Table of band gaps for crystals of four elements

This table holds calculated values of the band gaps for 12 crystals of four elements. The calculations were done in Quantum ESPRESSO at the PBE level. Before these calculations, the structures were relaxed with a different method, PBEsol. Unlike the other columns, the mean atomic mass needs no calculation of the crystal. The formula fixes it.

| crystal | structure | mean atomic mass (u) | band gap (eV) |
|---|---|---|---|
| SrHfGa2O6 | R32 | 50.16 | 3.44 |
| Na3LiICl3 | R3m | 38.65 | 2.88 |
| Sr2ZrTiO6 | Amm2 | 41.03 | 2.82 |
| HfTiPb2O6 | Pmm2 | 73.68 | 2.39 |
| Cs2SnPbI6 | P4/mmm | 135.31 | 0.64 |
| ScGa2InSe6 | R3 | 77.30 | 0.59 |
| GaInAsP | Cm | 72.61 | 0.19 |
| Ni3PdSi3Ge | Pm | 54.92 | 0.00 |
| Ca2TiRuO6 | Pmm2 | 32.51 | 0.00 |
| Y2MnFeO6 | P-6m2 | 38.46 | 0.00 |
| NiPdSiGe | Pmn2_1 | 66.46 | 0.00 |
| Si5SnPbC5 | P3m1 | 43.87 | 0.00 |

The mean band gap is 0.00 eV among the 3 crystals that contain silicon and 1.44 eV among the rest. If we compare the band gap with the mean atomic mass, no consistent pattern appears for these crystals. A word of caution: such calculations say nothing about whether all of these crystals can be made, and some of them exist only on paper.